We calculated the formation energy, mean nearest-neighbour distance, effective hole mass and band gap of 11 crystals that contain boron with LDA, using CP2K, and list them in the following table.

```
crystal,structure,formation energy (eV/atom),mean nearest-neighbour distance (Å),hole mass (mₑ),band gap (eV)
InB2N3,P6_3/mcm,-0.772,1.553,1.0,2.3
BN,R3m,-1.574,1.438,0.9,4.0
BPS2O2,C2,-1.357,1.638,0.8,2.3
Al2In2BN5,R3m,-0.722,1.820,0.6,0.9
Al2BP3,P3m1,-0.331,2.151,0.3,0.9
Al6GaBP8,P1,-0.508,2.225,0.3,1.2
BAs,zinc blende,-0.043,2.048,0.2,1.2
GaBSbP,P3m1,-0.032,2.134,0.2,0.6
Ga2BP3,P3m1,-0.218,2.142,0.2,0.7
Al2In2BAs5,Cm,-0.172,2.326,0.1,0.4
B4AsN3,P-6m2,-0.025,1.600,0.1,0.4
```

Crystals with a larger effective hole mass tend to have a lower formation energy. The trend does not hold for GaBSbP and Al2In2BAs5, among others: GaBSbP has the larger effective hole mass of the two (0.2 mₑ against 0.1 mₑ) but a higher formation energy (-0.032 eV/atom against -0.172 eV/atom). Calculations of this kind do not show whether all of these crystals can be made. Some of them exist only on paper.